### Sheets that contain iodine: ionisation energy, layer spacing and energy above the bulk

This table gives 11 sheets that contain iodine with their ionisation energy, layer spacing and energy above the bulk, calculated in GPAW with PBE+D3(BJ).

```
crystal      form  ionisation energy (eV)  layer spacing (Å)  energy above the bulk (J/m²)
BiIO     2 layers                   6.276               9.14                         0.314
AgI      2 layers                   5.504               6.41                         0.327
SrIF     2 layers                   6.709               8.92                         0.287
CdGeI6   2 layers                   6.000               6.85                         0.211
HgI2     2 layers                   5.995               6.28                         0.235
CuAgI2   2 layers                   4.976               6.21                         0.344
CuI      5 layers                   4.590               6.28                         0.370
MgI2     3 layers                   6.330               6.84                         0.224
AlCuI4   3 layers                   4.729               6.63                         0.268
AsI3     4 layers                   6.020               6.84                         0.219
CaMg2I6  2 layers                   6.385               6.89                         0.214
```

Of all entries, BiIO has the largest layer spacing, 9.14 Å, and CuAgI2 the smallest layer spacing, 6.21 Å. Layer spacing tends to be larger where ionisation energy is higher.

Compare HgI2 and AlCuI4. HgI2 has a higher ionisation energy (5.995 eV vs 4.729 eV), but its layer spacing is smaller: 6.28 Å vs 6.63 Å. A further exception is CaMg2I6 versus BiIO. Despite the higher ionisation energy of CaMg2I6, 6.385 eV against 6.276 eV, its layer spacing is smaller, 6.89 Å against 9.14 Å. Similar ionisation energy, different layer spacing: BiIO at 6.276 eV and 9.14 Å, MgI2 at 6.330 eV and 6.84 Å.